The table lists the density and volume per atom of 12 crystals of four elements, calculated with PBE in VASP 6.6.1. Volumes from PBE tend to be slightly larger than measured ones, so the densities come out slightly too low.

| crystal | density (g/cm³) | volume per atom (Å³) |
|---|---|---|
| AlGaIn2Sb4 (Pm) | 5.1 | 33.2 |
| Sc2SnTe2S2 (I-4m2) | 4.6 | 27.0 |
| Ba2VAlSe6 (P4/mmm) | 5.3 | 25.7 |
| GaCuAsCl (I2_12_12_1) | 4.4 | 23.2 |
| Cs2TiGe3O9 (P6_3/m) | 4.6 | 16.3 |
| TiTaNbIr9 (P4mm) | 19.0 | 14.9 |
| W2Mo2Si7Ge (P4mm) | 8.3 | 13.9 |
| Sr2ZrIrO6 (P4/mmm) | 6.7 | 13.7 |
| V6Cu2CO (P4/mmm) | 6.3 | 12.1 |
| TaNb3CO3 (R3m) | 9.4 | 11.4 |
| CdCo4HgO8 (F-43m) | 7.4 | 10.9 |
| NbAlWN3 (P-62c) | 8.8 | 10.9 |

Ordered by volume per atom, the crystals fall roughly into the reverse order of density. Compared with CdCo4HgO8, TiTaNbIr9 has a larger volume per atom (14.9 Å³ against 10.9 Å³) but a higher density (19.0 g/cm³ against 7.4 g/cm³), contrary to the trend. TiTaNbIr9 has the larger volume per atom, yet its density exceeds that of CdCo4HgO8. The cause is the mean atomic mass, 171.0 u against 48.3 u, which enters the density as the numerator over the volume per atom. TiTaNbIr9 has the highest density in the table, at 19.0 g/cm³, and GaCuAsCl the lowest, at 4.4 g/cm³. Of the crystals listed, 3 contain niobium. Their density averages 12.4 g/cm³, that of the others 5.9 g/cm³.